Crystals that contain niobium compared by minimum optical phonon frequency and volume per atom

For 11 crystals that contain niobium, the minimum optical phonon frequency and volume per atom were calculated with optB88-vdW using SIESTA, and the results are collected below.

```
crystal     structure  min. optical phonon at Γ (cm⁻¹)  volume per atom (Å³)
NbN           WC type                           515.74                11.028
NbP           WC type                           316.86                16.298
NbSi2          I4/mmm                           237.36                15.204
NbP            I4_1md                           173.81                16.250
TiNbAl6          Cmmm                           154.46                16.250
TaNbC2          P-6m2                           110.88                11.711
TaNbIr2        P4/mmm                            82.98                16.047
NbSiC2         P6_3mc                            81.81                12.638
NbSbF             R3m                            59.75                19.681
Sr2ScNbO6       Fm-3m                          -145.65                13.471
SrLiZrNbO6      F-43m                          -215.93                13.478
```

Of all the crystals listed, NbSbF comes out with the largest volume per atom (19.681 Å³), while NbN has the smallest (11.028 Å³). In this table, the volume per atom and the minimum optical phonon frequency show no clear relation.

Imaginary phonon frequencies are shown in the table as negative numbers. Such a frequency means this form of the structure is not stable.